The table below lists the band gap, ionisation energy and electron affinity of 9 films that contain germanium, as calculated with PBEsol in VASP. The geometries were not relaxed with the method used here but beforehand with LDA.

| crystal | crystal structure | film | band gap (eV) | ionisation energy (eV) | electron affinity (eV) |
|---|---|---|---|---|---|
| CsLiGeCl6(111) | – | 11 Å, Li at the surface | 1.93 | 7.7 | 5.721 |
| CsAgGeCl6(111) | – | 11 Å, Ag at the surface | 1.53 | 7.2 | 5.638 |
| Ge3S2O4(101) | – | 7 Å, S at the surface | 1.12 | 6.2 | 5.090 |
| Zn2Ge2As3P(110) | – | 8 Å, P at the surface | 0.40 | 5.0 | 4.649 |
| ZnGeAs2(110) | – | 8 Å, As at the surface | 0.32 | 4.9 | 4.582 |
| Ge3Se2O4(101) | – | 7 Å, Se at the surface | 0.68 | 5.2 | 4.566 |
| Cs2GeCl6(111) | – | 11 Å, Cs at the surface | 2.27 | 6.5 | 4.229 |
| Si2Ge3Sn(010) | Imm2 | 18.0 Å, H-capped | 0.39 | 4.1 | 3.694 |
| Si3Ge(11-20) | P3m1 | 7.7 Å, H-capped | 1.57 | 4.8 | 3.236 |

The largest electron affinity in the table belongs to CsLiGeCl6(111), at 5.721 eV, and the smallest to Si3Ge(11-20), at 3.236 eV. By and large, electron affinity and ionisation energy rise together in this table, with a larger electron affinity usually meaning a higher ionisation energy.

Compare Zn2Ge2As3P(110) with Cs2GeCl6(111). The electron affinity of Zn2Ge2As3P(110) is 4.649 eV, that of Cs2GeCl6(111) 4.229 eV, and yet the ionisation energy of Zn2Ge2As3P(110) (5.0 eV) is lower than that of Cs2GeCl6(111) (6.5 eV). Averaged over the 3 crystals that contain chlorine, the electron affinity is 5.196 eV. Over the remaining crystals it is 4.303 eV.